# Calculated transverse speed of sound, Poisson's ratio and Young's modulus for crystals that contain bromine

Using SevenNet 0.13.0 with SevenNet-l3i5, transverse speed of sound, Poisson's ratio and Young's modulus were calculated for 15 crystals that contain bromine. The table gives the results.

```
crystal,structure,transverse speed of sound (km/s),Poisson's ratio,Young's modulus (GPa)
CsK3Br4,Im-3m,1.4,0.3061,17
CoHgAsBr,P3m1,1.0,0.3777,20
Ba2AsPBr2,P1,1.5,0.3505,28
Cs2HfI3Br3,R3m,0.9,0.3105,8
Cs2HgPBr6,P4/mmm,1.6,0.2992,29
CuBr,wurtzite,1.4,0.4013,27
CsRbBr2,P4/mmm,1.2,0.3132,15
Cs4NbAlBr12,R-3m,0.9,0.3129,8
HfTiBr6,Fm-3m,2.1,0.2910,45
Ta2Br,C2/m,1.3,0.4321,58
Cs2TiI3Br3,R3m,0.9,0.3223,8
Na6BrCl5,Cmmm,2.4,0.2638,33
Cs2CuPBr6,P4/mmm,1.8,0.2470,35
Na2BrCl,P4/mmm,2.1,0.2663,29
Rb6Br5Cl,C2/m,1.4,0.2975,17
```

In general, Young's modulus and transverse speed of sound go up together here, with a few departures. Not every pair fits. Ta2Br has 58 GPa for the Young's modulus and Cs2HgPBr6 has 29 GPa, but the transverse speed of sound of Ta2Br (1.3 km/s) is lower than that of Cs2HgPBr6 (1.6 km/s). Mean Young's modulus: 17 GPa for the 7 crystals that contain caesium, 32 GPa for all others.